Below are the Young's modulus and elastic constant C13 of 12 crystals of space group R3m. They were calculated with PBEsol. The program was VASP 6.6.1. Mean atomic mass comes directly from the formula. The calculations do not produce it.

| crystal | mean atomic mass (u) | Young's modulus (GPa) | C13 (GPa) |
|---|---|---|---|
| Zn2PI | 72 | 35.0 | 9 |
| Mg2BeCd2Te5 | 92 | 37.8 | 29 |
| CdHgTeSe | 130 | 38.4 | 32 |
| MgZnCd2Se4 | 79 | 46.5 | 37 |
| Zn5Te4Se | 92 | 63.8 | 31 |
| MgZn3CdS5 | 49 | 67.6 | 46 |
| Ga2In3As2P3 | 73 | 87.7 | 36 |
| Al7Sb2As4P | 55 | 91.7 | 36 |
| Ga4SbAs2P | 73 | 93.9 | 33 |
| Al3GaAs3P | 51 | 106.1 | 39 |
| Ga3In2N5 | 51 | 191.2 | 87 |
| TaMoN | 97 | 227.4 | 249 |

Crystals with a higher Young's modulus mostly have a higher elastic constant C13 as well. Compare Ga4SbAs2P with MgZnCd2Se4. The Young's modulus is higher for Ga4SbAs2P (93.9 GPa against 46.5 GPa). The elastic constant C13 is lower for Ga4SbAs2P (33 GPa against 37 GPa). This runs against the tendency. The comparison of Al7Sb2As4P with MgZn3CdS5 also runs against the tendency. The Young's modulus is 91.7 GPa for Al7Sb2As4P and 67.6 GPa for MgZn3CdS5, so it is higher for Al7Sb2As4P. The elastic constant C13 is 36 GPa for Al7Sb2As4P and 46 GPa for MgZn3CdS5, so it is lower for Al7Sb2As4P.